### Results for crystals of space group P222: volume per atom and lattice parameter b

Below are 6 crystals of space group P222 with their volume per atom and lattice parameter b, as calculated in UPET with PET-MAD-S 1.6.

| crystal | volume per atom (Å³) | b (Å) |
|---|---|---|
| CuAgHgI4 | 35.9 | 6.3300 |
| In4Sb2AsP | 30.8 | 6.3303 |
| Mg5Cd3Se8 | 27.2 | 6.0179 |
| Mg5Cd3Te8 | 34.2 | 6.4926 |
| CdHgSeS | 27.5 | 6.0437 |
| Mg5Cd3S8 | 23.6 | 5.7396 |

On the whole, the volume per atom and the lattice parameter b go up together: a larger volume per atom tends to come with a larger lattice parameter b. CuAgHgI4 and In4Sb2AsP do not follow this. The volume per atom of CuAgHgI4 is larger (35.9 Å³ versus 30.8 Å³), but its lattice parameter b of 6.3300 Å is smaller than the 6.3303 Å of In4Sb2AsP. In the series Mg5Cd3S8 5.7396 Å, Mg5Cd3Se8 6.0179 Å, Mg5Cd3Te8 6.4926 Å, only one element changes, moving down a group, and the lattice parameter b goes up every time. Of all crystals in the table, Mg5Cd3Te8 has the largest lattice parameter b (6.4926 Å) and Mg5Cd3S8 the smallest lattice parameter b (5.7396 Å).